This table collects ionisation energy, electron affinity and surface energy for 13 films with (100) faces that contain arsenic, each calculated with LDA in GPAW.

```
crystal          crystal structure    film  ionisation energy (eV)  electron affinity (eV)  surface energy (J/m²)
Al3As2P(100)                 I-4m2   5.9 Å                     5.6                   5.322                    1.0
In3SbAsP(100)                 Imm2   4.3 Å                     4.9                   3.968                    0.5
Al2InSb2As(100)              I-4m2   8.6 Å                     4.9                   4.322                    0.7
In3As2P(100)                    C2  12.6 Å                     5.1                   4.447                    0.7
K2NiAs2(100)                  Cmcm   6.4 Å                     2.0                   1.923                    0.3
Al3AsP2(100)                  Imm2   5.8 Å                     5.7                   5.354                    1.1
CuAsS(100)                    Pnma  11.2 Å                     4.5                   4.436                    0.6
B3SbAs2(100)                  Imm2   3.5 Å                     5.4                   4.432                    1.3
TaAs(100)                   I4_1md   3.4 Å                     5.2                   5.074                    2.1
Ga2InAs3(100)                 Imm2   4.1 Å                     5.4                   3.882                    0.6
Al2InAs3(100)                I-4m2   4.1 Å                     5.5                   3.949                    0.7
AlIn2SbAs2(100)               Imm2   8.5 Å                     5.0                   4.190                    0.6
Ga3Sb2As(100)                I-4m2   4.2 Å                     5.0                   4.252                    0.6
```

On the whole, electron affinity follows surface energy: where the surface energy is higher, the electron affinity tends to be larger. The trend does not hold for Al2InAs3(100) and CuAsS(100). Although the surface energy of Al2InAs3(100) is higher (0.7 J/m² versus 0.6 J/m²), its electron affinity is smaller (3.949 eV versus 4.436 eV). The tendency also fails for B3SbAs2(100) and Al3As2P(100). Although B3SbAs2(100) has the higher surface energy of the two (1.3 J/m² versus 1.0 J/m²), its electron affinity is smaller: 4.432 eV against 5.322 eV. Of all entries, TaAs(100) has the highest surface energy (2.1 J/m²) and K2NiAs2(100) the lowest (0.3 J/m²).